# Computed ionisation energy, surface energy, electron affinity and mean nearest-neighbour distance of selected films that contain tin

For 14 films that contain tin, the ionisation energy, surface energy, electron affinity and mean nearest-neighbour distance were calculated with PBEsol, using GPAW, and are listed in the table.

```
crystal          crystal structure    film  ionisation energy (eV)  surface energy (J/m²)  electron affinity (eV)  mean nearest-neighbour distance (Å)
Sn3Te2Se(10-10)              P-3m1  11.4 Å                     4.3                    0.4                   4.322                                2.927
Ge3SnTe4(010)                   Cm   8.4 Å                     4.5                    0.3                   4.087                                2.801
SnPb2TeSe2(100)               Imm2   4.4 Å                     4.6                    0.2                   3.612                                2.810
SnPb2Se3(100)               I4/mmm   4.3 Å                     4.7                    0.2                   3.556                                2.810
Si2GeSnC2(010)                  Cm   6.9 Å                     4.8                    1.3                   4.580                                1.971
CdSnP2(11-20)                 P3m1   8.3 Å                     5.1                    0.5                   4.488                                2.473
SnF2(001)                 P4_12_12  10.3 Å                     5.5                    0.2                   2.638                                2.089
Sn3N4(0001)                 P6_3/m   8.6 Å                     5.8                    1.7                   5.748                                2.007
SnSeS(110)                    Imma   8.0 Å                     5.8                    0.3                   5.135                                2.556
SnO2(001)                   rutile   4.8 Å                     6.3                    2.2                   5.707                                1.966
Cs2SnBr6(111)                Fm-3m   6.2 Å                     6.3                    0.1                   4.523                                2.857
Rb2SnBr6(111)                Fm-3m   6.1 Å                     6.4                    0.1                   4.675                                2.817
GeSnO4(010)                   Cmmm   9.8 Å                     7.2                    1.2                   6.252                                1.938
SnSiO4(010)                   Cmmm  16.1 Å                     7.2                    1.3                   5.668                                1.850
```

As a rule, the electron affinity is larger where the ionisation energy is higher, though the trend is not strict. Compare SnF2(001) with Sn3Te2Se(10-10): the ionisation energy is 5.5 eV for SnF2(001) and 4.3 eV for Sn3Te2Se(10-10), so SnF2(001) has the higher ionisation energy. Its electron affinity, however, is smaller, 2.638 eV against 4.322 eV. On average, the ionisation energy is 6.9 eV for the 3 crystals that contain oxygen, and 5.3 eV for the rest.